Calculated elastic constant C11, maximum zone-centre phonon frequency without LO shift, bulk modulus and longitudinal speed of sound for crystals of space group R3c

This table gives the elastic constant C11, maximum zone-centre phonon frequency without LO shift, bulk modulus and longitudinal speed of sound of 10 crystals of space group R3c. The values are results of calculations with SevenNet-0 in SevenNet.

| crystal | C11 (GPa) | max. phonon at Γ, no LO shift (cm⁻¹) | bulk modulus (GPa) | longitudinal speed of sound (km/s) |
|---|---|---|---|---|
| CdSnO3 | 267 | 644.7 | 148 | 5.71 |
| CrFeO3 | 239 | 577.6 | 151 | 6.92 |
| ZrFeO3 | 210 | 643.6 | 136 | 6.10 |
| ZrCoO3 | 219 | 683.9 | 146 | 6.22 |
| ScAlO3 | 353 | 693.2 | 184 | 8.85 |
| MgTiO3 | 271 | 749.6 | 151 | 7.92 |
| AlInO3 | 326 | 649.2 | 161 | 6.72 |
| AlInS3 | 129 | 334.2 | 76 | 5.41 |
| HfZnO3 | 297 | 729.2 | 182 | 5.82 |
| VIrO3 | 267 | 542.8 | 212 | 5.50 |

Of all entries, MgTiO3 has the highest maximum zone-centre phonon frequency without LO shift (749.6 cm⁻¹). At the other end stands AlInS3, with 334.2 cm⁻¹. On the whole, the elastic constant C11 is higher where the maximum zone-centre phonon frequency without LO shift is higher. This is a tendency, not a law. Not every pair follows this. ZrCoO3 has a maximum zone-centre phonon frequency without LO shift of 683.9 cm⁻¹, and VIrO3 one of 542.8 cm⁻¹. The elastic constant C11 of ZrCoO3 is lower, however, at 219 GPa compared with 267 GPa. Another exception appears when MgTiO3 is compared with ScAlO3. MgTiO3 has a higher maximum zone-centre phonon frequency without LO shift (749.6 cm⁻¹ against 693.2 cm⁻¹). Its elastic constant C11 is still lower (271 GPa against 353 GPa). A similar maximum zone-centre phonon frequency without LO shift does not imply a similar elastic constant C11. For ZrCoO3 the values are 683.9 cm⁻¹ and 219 GPa. For ScAlO3 they are 693.2 cm⁻¹ and 353 GPa.